**Crystals that contain germanium: band gap and effective electron mass**

For 9 crystals that contain germanium, the table gives band gap and effective electron mass. Everything in it was computed with LDA in GPAW. Structural relaxation was done separately, with PBEsol, before any of these values were calculated.

```
crystal     structure  band gap (eV)  electron mass (mₑ)
Sr2GeTe3        P-3m1           0.90                0.19
Ba2GeTe3        P-3m1           0.55                0.21
Mg2SiGeO6          R3           4.63                0.41
ZnGeO2             Pm           1.68                0.44
GeO2              R32           3.24                0.47
Si2GeN4            Cc           3.43                0.63
NbInSiGeO8      I-4m2           2.89                1.35
YTaSiGeO8       I-4m2           3.41                1.63
Os4Si3Ge           R3           0.41                1.73
```

There's no clear trend linking the band gap to the effective electron mass among these crystals. Averaged over the 5 crystals that contain silicon, the effective electron mass is 1.15 mₑ, compared with 0.33 mₑ for the others.